### Table of crystals of space group P4/mmm with density, mean nearest-neighbour distance and band gap

For 13 crystals of space group P4/mmm I calculated the density, mean nearest-neighbour distance and band gap with PBE+D3(BJ), using CP2K 2026.2, and collected the results in the table below. Unlike the other columns, the mean atomic mass is simply worked out from the formula.

| crystal | density (g/cm³) | mean nearest-neighbour distance (Å) | mean atomic mass (u) | band gap (eV) |
|---|---|---|---|---|
| Li6BrClO2 | 2.725 | 2.0801 | 18.9 | 4.9 |
| CsK2TeH | 3.317 | 2.9830 | 67.9 | 2.2 |
| RbNaSn2I6 | 3.737 | 3.3742 | 110.7 | 0.3 |
| CsRbI2 | 4.303 | 3.8969 | 118.0 | 3.5 |
| Mg3ZnO4 | 4.354 | 2.1181 | 25.3 | 2.5 |
| CsPbBr2Cl | 4.453 | 3.1381 | 107.1 | 1.8 |
| Ba2SO | 4.745 | 3.0431 | 80.7 | 1.6 |
| In2AgN | 5.878 | 2.2715 | 87.9 | 0.0 |
| Sn2AsP | 6.281 | 2.8309 | 85.8 | 0.0 |
| Ag6BrClO2 | 7.291 | 2.4221 | 79.5 | 0.0 |
| InCu6Sn | 9.081 | 2.7003 | 76.9 | 0.0 |
| InAu | 12.716 | 2.9179 | 155.9 | 0.0 |
| CuAu | 15.062 | 2.6852 | 130.3 | 0.0 |

As a rough rule, crystals with a higher density here tend to have a smaller band gap, though not in every case. Compare CsRbI2 with CsK2TeH. Although CsRbI2 has the higher density, 4.303 g/cm³ against 3.317 g/cm³, its band gap of 3.5 eV is larger than that of CsK2TeH, 2.2 eV. Likewise, Mg3ZnO4 does not follow the pattern when compared with RbNaSn2I6. Its density is higher, at 4.354 g/cm³ against 3.737 g/cm³, while its band gap, at 2.5 eV, is larger than that of RbNaSn2I6, which is 0.3 eV. Splitting the table helps here: 3 crystals contain indium, with a mean band gap of 0.0 eV, while the others average 1.7 eV. As a rule, band gaps from PBE+D3(BJ) come out smaller than those found by measurement.